Table of density, lattice parameter a and Fermi velocity for crystals of space group P4/mmm that contain ruthenium

We calculated the density, lattice parameter a and Fermi velocity of 8 crystals of space group P4/mmm that contain ruthenium with LAK, using VASP, and collected the results in the table below.

```
crystal,density (g/cm³),a (Å),mean Fermi velocity (×10⁵ m/s)
NiPt2Ru,15.9,3.84,3.1
NbPtRu2,13.3,3.96,4.8
TaCo2Ru,12.5,3.75,3.4
TaNbRu2,11.9,3.10,3.9
TaAlRu2,11.3,3.14,4.8
NbCo2Ru,9.7,3.76,3.4
Al2CoRu,7.0,2.94,5.0
Al2NiRu,6.9,3.01,5.6
```

Crystals with a higher density tend to have a larger lattice parameter a as well, though not in every case. For TaNbRu2 against NbCo2Ru it works the other way: the higher density belongs to TaNbRu2 (11.9 g/cm³ against 9.7 g/cm³), but the lattice parameter a of TaNbRu2 is smaller (3.10 Å against 3.76 Å). Looking at the lattice parameter a, NbPtRu2 comes out on top with 3.96 Å, and Al2CoRu comes last with 2.94 Å.